This table brings together the lattice thermal conductivity at 300 K and formation energy of 11 crystals of three elements. The numbers come from calculations with PET-OMat-S in UPET 0.3.1.

| crystal | structure | lattice thermal conductivity at 300 K (W/(m K)) | formation energy (eV/atom) |
|---|---|---|---|
| K4BeAs2 | R-3m | 1 | -0.42 |
| CdHg2S3 | Imm2 | 1 | -0.30 |
| KYS2 | R-3m | 4 | -1.91 |
| BaMg2Sb2 | P-3m1 | 4 | -0.76 |
| Rb2PtC2 | P-3m1 | 6 | -0.14 |
| Al2CdS4 | I-4 | 6 | -0.98 |
| SrZn2P2 | P-3m1 | 6 | -0.70 |
| ScPdSb | half-Heusler | 12 | -1.01 |
| YAlN2 | P3m1 | 15 | -1.30 |
| Al2In3P5 | R3m | 27 | -0.36 |
| Al2In3N5 | R3m | 43 | -0.44 |

For the 4 entries that contain aluminium, the mean lattice thermal conductivity at 300 K comes to 23 W/(m K), while the remaining crystals average 5 W/(m K). Sorting by formation energy leaves the lattice thermal conductivity at 300 K without a clear pattern.